Each of the 9 crystals that contain silicon below was calculated with PET-OMat-S in UPET, and the table gives the resulting estimated Vickers hardness and mean nearest-neighbour distance.

```
crystal           estimated Vickers hardness (GPa)  mean nearest-neighbour distance (Å)
Si4GeSn (Pmma)                                6.86                                 2.43
Si7Ge5 (Cm)                                   8.07                                 2.39
Si9Ge (I-4)                                   8.93                                 2.37
Si7Ge2SnC2 (Cm)                               8.17                                 2.13
Si3GeSnC3 (P3m1)                             10.14                                 2.00
SiGe5N8 (F-43m)                              25.94                                 1.90
Si3Sn3N8 (R3)                                12.16                                 1.82
SiC (I2_12_12_1)                             16.67                                 1.81
SiC3 (P-4m2)                                 36.98                                 1.70
```

The largest mean nearest-neighbour distance in the set belongs to Si4GeSn at 2.43 Å, the smallest to SiC3 at 1.70 Å. The mean nearest-neighbour distance and the estimated Vickers hardness tend to run against each other. A larger mean nearest-neighbour distance usually comes with a lower estimated Vickers hardness. This does not hold for Si9Ge against Si7Ge2SnC2. With 2.37 Å its mean nearest-neighbour distance is larger than the 2.13 Å of Si7Ge2SnC2, but its estimated Vickers hardness is higher: 8.93 GPa compared with 8.17 GPa.